Calculated band gaps of crystals that contain silicon

We calculate the band gaps of 8 crystals that contain silicon with PBEsol, using FLEUR MaX-R8.1, and collect the results in the table below. Before these calculations, another method, PBE, relaxed the structures. You do not need a calculation for the mean atomic mass, since the formula already gives it.

| crystal | mean atomic mass (u) | band gap (eV) |
|---|---|---|
| HfTa3Si4 (Pmm2) | 104 | 0.000 |
| SiGe (Pmma) | 50 | 0.203 |
| CoSi (P2_13) | 44 | 0.000 |
| SiGeN2O (Cm) | 29 | 3.508 |
| PdPtSi2 (Pmn2_1) | 89 | 0.000 |
| Zr2TiNbSi4 (Pmmm) | 54 | 0.000 |
| SiPbC2 (P3m1) | 65 | 0.236 |
| SnSiO4 (F-43m) | 35 | 2.744 |

The band gap and the mean atomic mass mostly move in opposite directions: where the band gap is larger, the mean atomic mass is usually lower. SiPbC2 and CoSi go against the tendency. The band gap of SiPbC2 is larger (0.236 eV, compared with 0.000 eV), and still its mean atomic mass is higher: 65 u compared with 44 u.

Measured band gaps are usually larger than those that PBEsol gives.